Calculations with PET-OMat-S in UPET 0.3.1 provided the minimum optical phonon frequency and transverse speed of sound of 15 crystals of space group Pmm2, which are summarized in the table below. The mean atomic mass requires no calculation of the crystal. It is obtained from the formula alone.

```
crystal     min. optical phonon at Γ (cm⁻¹)  transverse speed of sound (km/s)  mean atomic mass (u)
SrCdPCl                                  61                             1.872                 66.61
ZrNbCN                                  106                             3.735                 52.54
AlInBiAs                                 46                             1.917                106.43
NbPtIrW5                                 75                             2.342                174.93
Cu5AgSn2                                 64                             1.809                 82.88
NiCuAuPt                                 81                             1.930                128.57
CoCu                                     82                             2.707                 61.24
Ti2NbMoSi4                               95                             3.111                 49.62
Ti2VMoSi4                               125                             3.580                 44.37
Al4SbAs2P                                69                             3.291                 51.31
Cr2TlBiO6                                54                             2.182                 61.33
W3Mo5N8                                  84                             4.175                 71.46
Al5InAs4P2                               52                             3.287                 50.95
HfTiCuAs3                                65                             2.208                 85.78
FeCoNi2B4                               152                             4.156                 34.43
```

When the crystals are compared pairwise, the one with the higher minimum optical phonon frequency mostly has the higher transverse speed of sound too. Against this trend, NiCuAuPt has a higher minimum optical phonon frequency than Al5InAs4P2 (81 cm⁻¹ versus 52 cm⁻¹), and still the transverse speed of sound of NiCuAuPt is lower: 1.930 km/s against 3.287 km/s. At the upper end of the transverse speed of sound column stands W3Mo5N8 with 4.175 km/s. At the lower end stands Cu5AgSn2 with 1.809 km/s.